## Calculated change in volume per atom and distance to the site's neighbours for point defects in crystals that contain indium

Below are the change in volume per atom and distance to the site's neighbours of 12 point defects in crystals that contain indium. All values were calculated with PBE in VASP 6.6.1.

| crystal | crystal structure | defect | change in volume (%) | mean distance to neighbours (Å) |
|---|---|---|---|---|
| AlGaIn3Sb5 | Cm | Pb-doped, cell of 30 atoms | 1.3 | 2.98 |
| AlGa3In2Sb6 | Cm | Te-doped, cell of 24 atoms | 1.4 | 2.87 |
| GaInSb2 | R3m | Hg-doped, cell of 28 atoms | -0.5 | 2.80 |
| Li2InFeO4 | I-4m2 | Ti-doped, cell of 32 atoms | 0.8 | 2.02 |
| GaInO3 | R3c | 25% Pb | 2.3 | 2.36 |
| ScInCu2 | Heusler | Cd-doped, cell of 32 atoms | -0.1 | 2.77 |
| AlInSbP | Cm | Fe-doped, cell of 24 atoms | -1.5 | 2.43 |
| AlGa4In3N8 | Pm | 12.5% C | 1.4 | 2.10 |
| Ga5InN6 | Cm | Sb-doped, cell of 36 atoms | 6.0 | 2.49 |
| InAs | I-4m2 | 25% S, −1% biaxial strain in the (001) plane | 1.4 | 2.68 |
| Y3Sc2In3N8 | Pm | Ti-doped, cell of 32 atoms | -0.2 | 2.01 |
| GaInAsP | Pm | Sb-doped, cell of 24 atoms | 2.1 | 2.73 |

The distance to the site's neighbours of Pb-doped AlGaIn3Sb5, 2.98 Å, is the largest value in the table, and that of Ti-doped Y3Sc2In3N8, 2.01 Å, is the smallest. Comparing the change in volume per atom with the distance to the site's neighbours across the table reveals no clear pattern. The 3 crystals that contain nitrogen have a mean distance to the site's neighbours of 2.20 Å, while the others have one of 2.63 Å.